For each of 9 gallium-doped crystals that contain selenium, the table gives change in volume per atom, distance to the site's neighbours and substitution energy. Values are results of PET-MAD-S 1.6 calculations carried out with UPET.

| crystal | crystal structure | defect | change in volume (%) | mean distance to neighbours (Å) | substitution energy (eV) |
|---|---|---|---|---|---|
| Ge4Sn3Te6Se | Cm | Ga-doped, cell of 42 atoms | −0.319 | 3.093 | −0.38 |
| Sn2Pb3SeS4 | Cm | Ga-doped, cell of 30 atoms | 0.373 | 3.027 | 0.19 |
| CdSnSe2 | P4/mmm | Ga-doped, cell of 32 atoms | 0.115 | 3.052 | 0.43 |
| HgCdSe2 | P3m1 | Ga-doped, cell of 36 atoms | −0.940 | 2.473 | 0.07 |
| ZnCu2GeSe4 | I-42m | Ga-doped, cell of 32 atoms | 0.530 | 2.465 | 0.61 |
| Zn5Te3Se2 | R3m | Ga-doped, cell of 30 atoms | 0.558 | 2.633 | 0.58 |
| ThGeSe | I4/mmm | Ga-doped, cell of 30 atoms | 0.206 | 2.991 | 0.52 |
| Cd3HgSe4 | P3m1 | Ga-doped, cell of 32 atoms | −0.995 | 2.484 | 0.28 |
| InAgSe2 | I-42d | Ga-doped, cell of 40 atoms | −1.204 | 2.429 | −0.06 |

The largest change in volume per atom in the table belongs to Ga-doped Zn5Te3Se2 (0.558 %), the smallest to Ga-doped InAgSe2 (−1.204 %). In general, the change in volume per atom is larger where the substitution energy is higher. The relation is a tendency, not a rule. The tendency does not hold for Ga-doped CdSnSe2 compared with Ga-doped Sn2Pb3SeS4. With a higher substitution energy (0.43 eV, against 0.19 eV for Ga-doped Sn2Pb3SeS4), Ga-doped CdSnSe2 has a smaller change in volume per atom, 0.115 % against 0.373 %.